Below are calculated density, formation energy and volume per atom for 10 crystals of space group P6_3mc that contain germanium. Method: MACE-MPA-0, program: MACE. The mean atomic mass is simply taken from each formula and isn't part of the calculated results.

| crystal | density (g/cm³) | formation energy (eV/atom) | volume per atom (Å³) | mean atomic mass (u) |
|---|---|---|---|---|
| HfGeO4 | 3.4 | -2.61 | 25.548 | 52.5 |
| TiGeO4 | 2.2 | -2.46 | 23.073 | 30.7 |
| Ca2GeO4 | 3.4 | -2.44 | 15.280 | 31.0 |
| SiGe6O8 | 4.1 | -1.63 | 16.098 | 39.5 |
| GeSnO4 | 2.8 | -1.51 | 25.523 | 42.6 |
| DyAuGe | 11.3 | -0.84 | 21.137 | 144.0 |
| ScAuGe | 9.2 | -0.73 | 18.860 | 104.9 |
| LiGaGe | 4.7 | -0.25 | 17.616 | 49.8 |
| LiZnGe | 4.8 | -0.21 | 16.719 | 48.3 |
| Ge3C | 5.6 | 0.46 | 16.921 | 57.5 |

The formation energy runs from -2.61 eV/atom for HfGeO4 up to 0.46 eV/atom for Ge3C. Formation energy and density tend to move together here. The crystals with a higher formation energy mostly show a higher density. LiZnGe and DyAuGe go against this. LiZnGe has the higher formation energy of the two (-0.21 eV/atom against -0.84 eV/atom), yet its density is lower: 4.8 g/cm³ against 11.3 g/cm³. Averaged over the 5 crystals that contain oxygen, the formation energy is -2.13 eV/atom. For the rest it is -0.31 eV/atom.